### Computed band gaps of selected crystals that contain strontium

The following table summarises band gaps for 10 crystals that contain strontium. The values were computed in GPAW at the HSE06@PBE level. Relaxation of the structures had been carried out beforehand with PBE. Mean atomic masses were determined from the formulae and are not outputs of the calculations.

| crystal | mean atomic mass (u) | band gap (eV) |
|---|---|---|
| SrSnO3 (I4/mcm) | 51 | 2.98 |
| BaSrMgWO6 (F-43m) | 53 | 4.62 |
| KSrCl3 (P4/mbm) | 47 | 6.00 |
| SrAgHSe (P4/nmm) | 69 | 2.09 |
| BaSrF4 (Pmn2_1) | 50 | 8.92 |
| SrCaWMoO8 (I-4) | 45 | 5.52 |
| SrHfO3 (I4/mcm) | 63 | 5.84 |
| SrAgSeF (P4/nmm) | 73 | 1.98 |
| Ba2SrO3 (P-3m1) | 68 | 3.98 |
| BaSrBi4O12 (P2/m) | 70 | 2.51 |

Of the crystals listed, BaSrF4 has the largest band gap, at 8.92 eV, and SrAgSeF the smallest, at 1.98 eV. Crystals with a larger band gap tend to have a lower mean atomic mass, though not without exceptions. The tendency does not hold for BaSrF4 compared with SrCaWMoO8. With band gap values of 8.92 eV and 5.52 eV, their mean atomic masses are 50 u and 45 u, so the mean atomic mass of BaSrF4 is higher. The tendency is also broken by SrHfO3 and SrSnO3: the band gap is larger for SrHfO3 (5.84 eV) than for SrSnO3 (2.98 eV), yet the mean atomic mass of SrHfO3, 63 u, is higher than the 51 u found for SrSnO3.